# Minimum direct gap, electron affinity and ionisation energy of films that contain zinc

For 9 films that contain zinc, the minimum direct gap, electron affinity and ionisation energy were calculated with PBE+D3(BJ), using SIESTA. The values are given in the table below. All calculations were performed on structures previously relaxed with PBEsol.

```json
[
  {"crystal": "ZnSnO3(001)", "crystal structure": "C2/m", "film": "5.9 Å", "minimum direct gap (eV)": 2.096, "electron affinity (eV)": 5.3, "ionisation energy (eV)": 7.351},
  {"crystal": "ZnSb2O6(001)", "crystal structure": "P4_2/mnm", "film": "14.0 Å", "minimum direct gap (eV)": 0.674, "electron affinity (eV)": 6.2, "ionisation energy (eV)": 6.899},
  {"crystal": "Mg3ZnSe4(11-20)", "crystal structure": "R-3m", "film": "3.8 Å", "minimum direct gap (eV)": 3.114, "electron affinity (eV)": 3.2, "ionisation energy (eV)": 6.227},
  {"crystal": "ZnGa2S4(101)", "crystal structure": "I-42m", "film": "13.9 Å", "minimum direct gap (eV)": 2.130, "electron affinity (eV)": 3.9, "ionisation energy (eV)": 6.070},
  {"crystal": "MgZn3S4(100)", "crystal structure": "Pmn2_1", "film": "5.7 Å", "minimum direct gap (eV)": 3.309, "electron affinity (eV)": 2.7, "ionisation energy (eV)": 6.020},
  {"crystal": "MgZnSeS(11-20)", "crystal structure": "R3m", "film": "10.0 Å", "minimum direct gap (eV)": 2.587, "electron affinity (eV)": 3.3, "ionisation energy (eV)": 5.885},
  {"crystal": "ZnCdHg4Se6(010)", "crystal structure": "Cm", "film": "12.8 Å", "minimum direct gap (eV)": 0.785, "electron affinity (eV)": 4.7, "ionisation energy (eV)": 5.472},
  {"crystal": "MgZnO2(11-20)", "crystal structure": "R3m", "film": "9.7 Å", "minimum direct gap (eV)": 2.139, "electron affinity (eV)": 3.2, "ionisation energy (eV)": 5.231},
  {"crystal": "ZnTe(10-10)", "crystal structure": "wurtzite", "film": "3.7 Å", "minimum direct gap (eV)": 2.641, "electron affinity (eV)": 2.6, "ionisation energy (eV)": 5.229}
]
```

- In this set, the electron affinity is largest for ZnSb2O6(001) and smallest for ZnTe(10-10), with values of 6.2 eV and 2.6 eV.
- As a rule, the crystals with the larger electron affinity are those with the smaller minimum direct gap.
- ZnSnO3(001) and ZnCdHg4Se6(010) run against this tendency. Although ZnSnO3(001) has the larger electron affinity (5.3 eV, compared with 4.7 eV for ZnCdHg4Se6(010)), its minimum direct gap of 2.096 eV is larger than the 0.785 eV of ZnCdHg4Se6(010).
- A mean electron affinity of 4.9 eV is found for the 3 crystals that contain oxygen, compared with 3.4 eV for the rest.